### Mean nearest-neighbour distance, formation energy and density of crystals that contain nickel

We calculated the mean nearest-neighbour distance, formation energy and density of 13 crystals that contain nickel with PBEsol, using VASP. The table collects the results. The mean atomic mass is not a calculated result. It follows from the formula. These results say nothing about whether every crystal here can actually be made. Some exist only on paper.

| crystal | structure | mean nearest-neighbour distance (Å) | mean atomic mass (u) | formation energy (eV/atom) | density (g/cm³) |
|---|---|---|---|---|---|
| CoNiSiS4 | Cm | 2.1958 | 39.14 | −0.53 | 4.2 |
| Ni3NCl3 | Pm-3m | 2.2529 | 42.35 | 0.08 | 5.4 |
| Co4NiSi10 | Immm | 2.2903 | 38.35 | −0.58 | 5.1 |
| V3CoNi3Si | Pm | 2.3784 | 51.99 | −0.27 | 7.6 |
| NiCu4 | R-3m | 2.4886 | 62.58 | 0.00 | 9.4 |
| NbNiSi2 | I-4m2 | 2.4978 | 51.94 | −0.48 | 6.5 |
| Ti4NiPt3Ge4 | R3m | 2.4986 | 93.83 | −0.84 | 9.4 |
| Zr2NiPtSi2 | P2_1/m | 2.4989 | 82.07 | −1.11 | 8.9 |
| Al4CoNiPt2 | Amm2 | 2.5132 | 76.96 | −0.79 | 9.8 |
| FeNi2Sn3 | Cmmm | 2.5624 | 88.23 | −0.20 | 8.8 |
| Ni5AgSn2 | Amm2 | 2.5687 | 79.84 | −0.12 | 10.0 |
| Lu4CoNiPt2Sb4 | R3m | 2.6805 | 141.23 | −1.01 | 11.2 |
| In8NiAg3 | C2 | 2.7809 | 108.41 | −0.07 | 8.7 |

The formation energy ranges from −1.11 eV/atom for Zr2NiPtSi2 up to 0.08 eV/atom for Ni3NCl3. Between the density and the formation energy there is no clear pattern here. Zr2NiPtSi2 and FeNi2Sn3 have nearly the same density, 8.9 g/cm³ and 8.8 g/cm³, but clearly different formation energies: −1.11 eV/atom against −0.20 eV/atom.